### Table of Young's modulus, density of states near the Fermi level and Poisson's ratio: crystals that contain aluminium

This entry records Young's modulus, density of states near the Fermi level and Poisson's ratio for 12 crystals that contain aluminium. None of the values are measured: each comes from an r2SCAN calculation in the unnamed plane-wave code.

| crystal | structure | Young's modulus (GPa) | DOS within 0.2 eV of the Fermi level (states/eV per atom) | Poisson's ratio |
|---|---|---|---|---|
| Ba2AlOsSe6 | Fm-3m | 64 | 0.989 | 0.34 |
| La3AlN | Pm-3m | 112 | 0.443 | 0.23 |
| TiAlAg | I4mm | 161 | 0.455 | 0.27 |
| ZrAl3 | Cu3Au type | 182 | 0.424 | 0.23 |
| TiAlMo2 | P4/mmm | 209 | 0.594 | 0.29 |
| Al2RhMo | P4/mmm | 258 | 0.532 | 0.28 |
| TaAlCoNi | P4mm | 260 | 0.593 | 0.29 |
| NbAl5Ir2 | I4/mmm | 271 | 0.105 | 0.23 |
| Al2CoNi | Heusler | 279 | 0.208 | 0.23 |
| ZrAl2W3C2 | P3m1 | 302 | 0.354 | 0.25 |
| TiAlC2 | P4/mmm | 304 | 0.518 | 0.28 |
| AlW3 | Pm-3n | 391 | 0.392 | 0.26 |

- The density of states near the Fermi level is highest for Ba2AlOsSe6 (0.989 states/eV per atom) and lowest for NbAl5Ir2 (0.105 states/eV per atom).
- On the whole, crystals with a higher density of states near the Fermi level also have a higher Poisson's ratio. The tendency is not without exceptions.
- Compare La3AlN and ZrAl2W3C2. Although La3AlN has the higher density of states near the Fermi level (0.443 states/eV per atom, with 0.354 states/eV per atom for ZrAl2W3C2), its Poisson's ratio is lower, at 0.23 against 0.25.

Whether every crystal here can actually be made is not something these calculations tell us. Some are known only on paper.